Calculated surface energy, mean nearest-neighbour distance, work function and density of states near the Fermi level of films with (100) faces

The table lists 8 films with (100) faces. For each, it gives the surface energy, mean nearest-neighbour distance, work function and density of states near the Fermi level. The values were calculated with r2SCAN in VASP 6.6.1.

```
crystal          crystal structure    film  surface energy (J/m²)  mean nearest-neighbour distance (Å)  work function (eV)  DOS within 0.2 eV of the Fermi level (states/eV per atom)
PtIrSiGe(100)               Pmn2_1  10.8 Å                   1.81                               2.3934               4.906                                                        0.3
TiNbO4(100)                   Cmmm   6.6 Å                   0.69                               1.8994               4.654                                                        0.4
NiPtGe2(100)                Pmn2_1   3.6 Å                   1.01                               2.4619               5.074                                                        0.4
TiNbSi2Ge2(100)                 C2   6.4 Å                   1.80                               2.5692               4.266                                                        0.5
NbAl3(100)                  I4/mmm   7.6 Å                   2.20                               2.6864               4.369                                                        0.5
WMoC(100)                   Pca2_1  12.1 Å                   3.14                               2.0808               4.220                                                        0.6
TiNiGe2(100)                Pmn2_1   7.7 Å                   1.20                               2.4562               4.424                                                        0.6
Hf3Si2(100)                 P4/mbm  14.0 Å                   2.52                               2.6073               3.865                                                        0.7
```

Density of states near the Fermi level and work function tended to move in opposite directions. A higher density of states near the Fermi level usually came with a smaller work function. An exception appeared with TiNiGe2(100). Its density of states near the Fermi level of 0.6 states/eV per atom exceeded the 0.5 states/eV per atom of TiNbSi2Ge2(100). Its work function of 4.424 eV was nonetheless larger than that of TiNbSi2Ge2(100), which was 4.266 eV. The work function was largest for NiPtGe2(100) (5.074 eV) and smallest for Hf3Si2(100) (3.865 eV). The mean work function was 4.668 eV for the 4 crystals that contain germanium. It was 4.277 eV for all other crystals.